Maximum gap near the Fermi level and substitution energy for a set of point defects in crystals that contain aluminium

The following table collects the calculated maximum gap near the Fermi level and substitution energy of 10 point defects in crystals that contain aluminium. The calculations were carried out in ABINIT 10.8.3 at the PBEsol level.

| crystal | crystal structure | defect | max. gap near the Fermi level (eV) | substitution energy (eV) |
|---|---|---|---|---|
| Sc2Al3GaN6 | Amm2 | O-doped, cell of 24 atoms | 1.8 | -1.488 |
| AlGa2In3N6 | P3m1 | Ge-doped, cell of 36 atoms | 0.3 | -0.543 |
| AlGa3In2N6 | Cm | Ge-doped, cell of 36 atoms | 1.2 | 0.267 |
| AlP | zinc blende | Ga-doped, cell of 32 atoms | 1.5 | 0.362 |
| AlInP2 | I-42d | Cd-doped, cell of 32 atoms | 1.6 | 1.122 |
| Al2AsP | Cm | Zn-doped, −3.6% biaxial strain in the (11-20) plane, cell of 36 atoms | 0.6 | 1.260 |
| AlGaAsP | R3m | Ge-doped, cell of 28 atoms | 1.2 | 1.749 |
| ScAlN2 | C2/m | Ga-doped, +1% biaxial strain in the (001) plane, cell of 32 atoms | 0.7 | 2.158 |
| YSc3AlN5 | Cm | Si-doped, cell of 30 atoms | 0.3 | 7.030 |
| AlGa2InO6 | R3 | Cd-doped, cell of 40 atoms | 2.0 | 7.086 |

Within this table, the maximum gap near the Fermi level and the substitution energy show no clear relation. Of all crystals listed, Cd-doped AlGa2InO6 has the highest substitution energy (7.086 eV) and O-doped Sc2Al3GaN6 the lowest (-1.488 eV).

Only neutral defects are treated, and the pure elements serve as the source and sink of the exchanged atoms.